Listed below are 12 crystals that contain zirconium with their mean nearest-neighbour distance and maximum zone-centre phonon frequency without LO shift, as obtained from MACE-MPA-0 calculations in MACE.

\begin{tabular}{lrr}
\hline
crystal & mean nearest-neighbour distance (Å) & max. phonon at Γ, no LO shift (cm⁻¹) \\
\hline
ZrHfSiSnS8 (Pmmm) & 2.454 & 393.78 \\
Sc2ZrS2N2 (P-6m2) & 2.361 & 585.75 \\
Zr5HfN6 (C2/m) & 2.277 & 480.26 \\
Zr2Hf4C3N3 (Cm) & 2.268 & 614.23 \\
ZrNbPb2O6 (P4/mmm) & 2.231 & 614.84 \\
Zr4HfWN6 (Pm) & 2.227 & 511.05 \\
ZrNbN (P3m1) & 2.217 & 466.36 \\
Zr4Ta4SiCN4 (C222) & 2.211 & 666.49 \\
Sr3ZrSn2O9 (Cmmm) & 2.207 & 756.19 \\
CaZrIn2O6 (R32) & 2.092 & 623.81 \\
Zr2HfNbO8 (I-4) & 2.026 & 651.02 \\
ZrHfNbGeO8 (I-4) & 1.928 & 666.62 \\
\hline
\end{tabular}

Where the mean nearest-neighbour distance is larger, the maximum zone-centre phonon frequency without LO shift is mostly lower. The tendency does not hold in every case. Compare Sc2ZrS2N2 and ZrNbN: the former has the larger mean nearest-neighbour distance (2.361 Å against 2.217 Å), but its maximum zone-centre phonon frequency without LO shift is higher (585.75 cm⁻¹ against 466.36 cm⁻¹). The comparison of Zr2Hf4C3N3 with Zr4HfWN6 is also not in line with the tendency: Zr2Hf4C3N3 has the larger mean nearest-neighbour distance of the two (2.268 Å for Zr2Hf4C3N3, 2.227 Å for Zr4HfWN6), and nevertheless its maximum zone-centre phonon frequency without LO shift is higher (614.23 cm⁻¹ for Zr2Hf4C3N3, 511.05 cm⁻¹ for Zr4HfWN6). For the 5 entries that contain oxygen, the mean maximum zone-centre phonon frequency without LO shift is 662.50 cm⁻¹, compared with 531.13 cm⁻¹ for all other entries. ZrNbN and Sr3ZrSn2O9 have nearly the same mean nearest-neighbour distance (2.217 Å and 2.207 Å), but their maximum zone-centre phonon frequency without LO shift differs clearly: 466.36 cm⁻¹ and 756.19 cm⁻¹. Across the table, the maximum zone-centre phonon frequency without LO shift ranges from 393.78 cm⁻¹ for ZrHfSiSnS8 to 756.19 cm⁻¹ for Sr3ZrSn2O9.